For 6 films that contain cadmium we list here the minimum direct gap, mean nearest-neighbour distance and electron affinity, which were obtained from calculations with PBEsol, carried out in VASP.

| crystal | crystal structure | film | minimum direct gap (eV) | mean nearest-neighbour distance (Å) | electron affinity (eV) |
|---|---|---|---|---|---|
| ZnCdSeS(11-20) | P3m1 | 4.0 Å | 2.6 | 2.33 | 3.6 |
| ZnCdTe2(11-20) | R3m | 4.4 Å | 2.2 | 2.61 | 3.2 |
| Cd2PI(11-20) | P3m1 | 6.5 Å | 1.5 | 2.56 | 3.9 |
| CdTe(110) | zinc blende | 6.9 Å | 1.5 | 2.77 | 3.7 |
| Cd2P3I(001) | C2/c | 3.7 Å | 1.4 | 2.43 | 3.7 |
| Cd2HgSeS2(11-20) | P3m1 | 6.3 Å | 1.3 | 2.51 | 4.3 |

A tendency can be seen between the two properties, in that a larger electron affinity usually comes with a smaller minimum direct gap. Compare Cd2PI(11-20) and Cd2P3I(001). Although the electron affinity of Cd2PI(11-20) is larger (3.9 eV against 3.7 eV), its minimum direct gap (1.5 eV) is larger than the 1.4 eV of Cd2P3I(001). The electron affinities range from 3.2 eV for ZnCdTe2(11-20) up to 4.3 eV for Cd2HgSeS2(11-20).